**Computed effective electron mass and minimum direct gap of crystals of three elements**

The table lists the effective electron mass and minimum direct gap of 7 crystals of three elements, which we calculate with revTPSS in VASP 6.6.1. Before these calculations, we relax the crystal structures with r2SCAN+rVV10.

| crystal | structure | electron mass (mₑ) | minimum direct gap (eV) |
|---|---|---|---|
| MgH2O2 | P-3m1 | 0.43 | 4.760 |
| CaH2O2 | P-3m1 | 0.47 | 4.536 |
| AlB2N3 | C2/m | 0.47 | 2.984 |
| AlBN2 | Pmm2 | 0.46 | 2.817 |
| CdH2O2 | P-3m1 | 0.31 | 2.136 |
| Ge2SeS | Pmn2_1 | 0.59 | 1.129 |
| Pb2SeS | P4/nmm | 0.13 | 0.319 |

Across the table, the effective electron mass gives no clear guide to the minimum direct gap. Splitting the table, we find a mean minimum direct gap of 3.811 eV for the 3 crystals that contain oxygen and of 1.812 eV for all others.